Here we list mean nearest-neighbour distance and density for 8 crystals that contain selenium. The calculations used PET-MAD-S 1.6 and were run in UPET 0.3.1. The column for mean atomic mass is taken from the formula. No calculation was needed for it.

```
crystal     structure  mean atomic mass (u)  mean nearest-neighbour distance (Å)  density (g/cm³)
Pb2TeSe        P4/mmm                155.24                                 3.19              7.9
ZnCd2SeS2        P3m1                 72.22                                 2.48              4.9
Lu4SeS3         Pm-3m                109.38                                 2.72              9.1
Pb4Te3Se         R-3m                161.32                                 3.21              7.9
LiScSeS          P3m1                 40.73                                 2.52              3.0
ZnCd2TeSe2         Cm                 95.96                                 2.59              5.6
HgSnTeSe         Ima2                131.47                                 2.81              7.3
Pd4Se         P-42_1c                100.93                                 2.48             10.5
```

In most cases, the mean nearest-neighbour distance is larger where the mean atomic mass is higher. This is a tendency, not a rule. One exception is Pd4Se. It has a higher mean atomic mass than LiScSeS (100.93 u against 40.73 u), but its mean nearest-neighbour distance is smaller (2.48 Å against 2.52 Å).

Some of these crystals exist only on paper. The calculations do not show which ones can be made.